Computed values for point defects in crystals that contain germanium: distance to the site's neighbours and change in volume per atom

Calculated distance to the site's neighbours and change in volume per atom are given for 9 point defects in crystals that contain germanium. The calculations were done with r2SCAN+rVV10 in the unnamed plane-wave code.

| crystal | crystal structure | defect | mean distance to neighbours (Å) | change in volume (%) |
|---|---|---|---|---|
| GeO2 | rutile | 6.25% Pb | 2.082 | 2.922 |
| GeAs2Te4 | R-3m | 7.14% Bi | 3.107 | 2.389 |
| GeSb2Te2Se2 | R3m | Cl-doped, cell of 28 atoms | 3.066 | 1.246 |
| Ge | diamond | 1.85% As | 2.502 | 0.688 |
| Cr3Ge | Pm-3n | 4.17% V | 2.647 | 0.446 |
| Si3Ge3Sn2 | Cm | Sb-doped, cell of 32 atoms | 2.644 | 0.164 |
| Si5Ge7Sn2 | R3m | Ga-doped, cell of 42 atoms | 2.442 | 0.088 |
| Ge2Sb2Te5 | P-3m1 | Rh-doped, cell of 36 atoms | 2.741 | -2.002 |
| GeBi2Te4 | R3m | 25% As | 2.986 | -9.027 |

Of all entries, the distance to the site's neighbours of GeAs2Te4 with 7.14% Bi is largest (3.107 Å). That of GeO2 with 6.25% Pb is smallest (2.082 Å). In this table, no clear relation is seen between distance to the site's neighbours and change in volume per atom. The crystals that contain tellurium number 4. A mean distance to the site's neighbours of 2.975 Å is found for them, against 2.463 Å for the rest.